Calculated effective electron mass and minimum direct gap for crystals that contain scandium

The effective electron mass and minimum direct gap shown here were calculated for 11 crystals that contain scandium with CP2K at the LDA level. Before these calculations, the structures were relaxed with r2SCAN. Mean atomic masses are taken from the formulas, not from the calculations.

```
crystal      structure  electron mass (mₑ)  minimum direct gap (eV)  mean atomic mass (u)
ScIn5N6           P31m                0.12                      0.7                    59
ScGa5N6           P3m1                0.20                      2.0                    40
Sc3Ga3In2N8         Pm                0.21                      1.3                    43
Sc2AlIn3N6        C2/m                0.22                      2.3                    45
Sc3Al2N5          C2/m                0.31                      1.3                    26
Sc6AlGaN8           C2                0.33                      0.4                    30
Sc4AlInN6         C2/m                0.40                      1.6                    34
ScGaO3              Cm                0.43                      2.8                    33
ScGe3H3O6          R3m                0.84                      2.3                    28
ScAl5N6           P3m1                0.97                      2.9                    22
ScOF            P2_1/c                2.44                      4.5                    27
```

ScOF has the largest minimum direct gap in the table (4.5 eV), and Sc6AlGaN8 has the smallest minimum direct gap (0.4 eV). Most crystals with a larger effective electron mass also have a larger minimum direct gap, with some exceptions. Compare Sc6AlGaN8 and ScGa5N6. With 0.33 mₑ, the effective electron mass of Sc6AlGaN8 is larger than the 0.20 mₑ of ScGa5N6, yet its minimum direct gap, 0.4 eV, is smaller than 2.0 eV. The 3 crystals that contain oxygen have a mean minimum direct gap of 3.2 eV, the others one of 1.6 eV.

Whether every crystal listed here can actually be made is not settled by these calculations. Some of them are known only on paper.